Listed are 8 films with (101) faces that contain oxygen with their density of states near the Fermi level, work function, surface energy and mean nearest-neighbour distance, as calculated in VASP with PBEsol.

| crystal | crystal structure | film | DOS within 0.2 eV of the Fermi level (states/eV per atom) | work function (eV) | surface energy (J/m²) | mean nearest-neighbour distance (Å) |
|---|---|---|---|---|---|---|
| La2BiO2(101) | I4/mmm | 11.6 Å | 0.1 | 1.73 | 0.79 | 2.50 |
| Gd2BiO2(101) | I4/mmm | 7.4 Å | 0.3 | 2.66 | 0.95 | 2.40 |
| AgO(101) | P4_2/mmc | 11.1 Å | 0.5 | 5.53 | 0.55 | 2.07 |
| HfWO4(101) | P4/mmm | 11.4 Å | 0.6 | 3.85 | 1.06 | 2.07 |
| CuO(101) | P4_2/mmc | 10.1 Å | 0.6 | 5.47 | 0.75 | 1.87 |
| FeO(101) | P4_2/mmc | 4.8 Å | 0.6 | 5.19 | 0.42 | 1.86 |
| Sm2TeO2(101) | I4/mmm | 3.8 Å | 3.2 | 3.71 | 0.75 | 2.35 |
| Sm2SbO2(101) | I4/mmm | 3.7 Å | 3.4 | 3.80 | 0.80 | 2.38 |

A tendency showed between work function and mean nearest-neighbour distance: as one rose, the other mostly fell. AgO(101) and FeO(101) did not fit the tendency. AgO(101) had the larger work function, 5.53 eV against 5.19 eV, and still the larger mean nearest-neighbour distance, 2.07 Å against 1.86 Å. Of the crystals listed, AgO(101) had the largest work function, 5.53 eV, and La2BiO2(101) the smallest work function, 1.73 eV.